We look at 17 crystals that contain nickel in this table. The density and volume per atom were calculated with LDA, using VASP 6.6.1. Unlike the other columns, the mean atomic mass depends only on the formula.

```
crystal         structure  density (g/cm³)  mean atomic mass (u)  volume per atom (Å³)
NiO2                 R-3m             4.93                 30.23                  10.2
MnNi3          Cu3Au type             9.32                 57.75                  10.3
AlNi3               Fm-3m             7.95                 50.77                  10.6
Ni3Ge          Cu3Au type             9.70                 62.18                  10.7
GaNi            CsCl type             9.90                 64.21                  10.8
Al3Ni5               Cmmm             7.09                 46.80                  11.0
ZnNi            CsCl type             9.26                 62.04                  11.1
Ni3Pt          Cu3Au type            13.61                 92.79                  11.3
AlNi                 Cmmm             6.25                 42.84                  11.4
NiS             NiAs type             6.08                 45.38                  12.4
NiSi            rock salt             5.75                 43.39                  12.5
TlNiF3   cubic perovskite             8.42                 64.01                  12.6
NiSi2            fluorite             4.97                 38.29                  12.8
YNi2P2             I4/mmm             6.69                 53.65                  13.3
AlNi            rock salt             5.31                 42.84                  13.4
NiSb            NiAs type             9.14                 90.23                  16.4
NiHg4               Im-3m            13.66                172.21                  20.9
```

The largest volume per atom belongs to NiHg4 (20.9 Å³). The smallest volume per atom belongs to NiO2 (10.2 Å³). Sort the crystals by the mean atomic mass, and the volume per atom shows no clear pattern.